**Crystals of space group P4/mmm: density and mean nearest-neighbour distance**

The table lists the density and mean nearest-neighbour distance of 9 crystals of space group P4/mmm, calculated with optB88-vdW in CP2K 2026.2. Unlike the other columns, the mean atomic mass comes from the formula alone.

```
crystal     density (g/cm³)  mean nearest-neighbour distance (Å)  mean atomic mass (u)
CsRbH2                  3.1                                3.088                    55
CsLiF2                  3.3                                2.788                    44
CsRbIBr                 3.5                                3.638                   106
KCuF2                   3.8                                2.467                    35
MgZnSe2                 5.0                                2.737                    62
CuAgF2                  6.2                                2.396                    52
NbMo3                   9.6                                2.766                    95
Zn2Ru4GeSn             10.1                                2.658                    91
TaMoC2                 11.5                                2.215                    75
```

At 3.638 Å, the mean nearest-neighbour distance of CsRbIBr is the largest in the table. At 2.215 Å, that of TaMoC2 is the smallest. Crystals with a higher density mostly have a smaller mean nearest-neighbour distance. Exceptions exist. For NbMo3, the density is 9.6 g/cm³ and the mean nearest-neighbour distance 2.766 Å, for KCuF2 they are 3.8 g/cm³ and 2.467 Å, so the density of NbMo3 is higher while its mean nearest-neighbour distance is larger. Likewise, Zn2Ru4GeSn combines a higher density than CuAgF2 (10.1 g/cm³ against 6.2 g/cm³) with a larger mean nearest-neighbour distance (2.658 Å against 2.396 Å).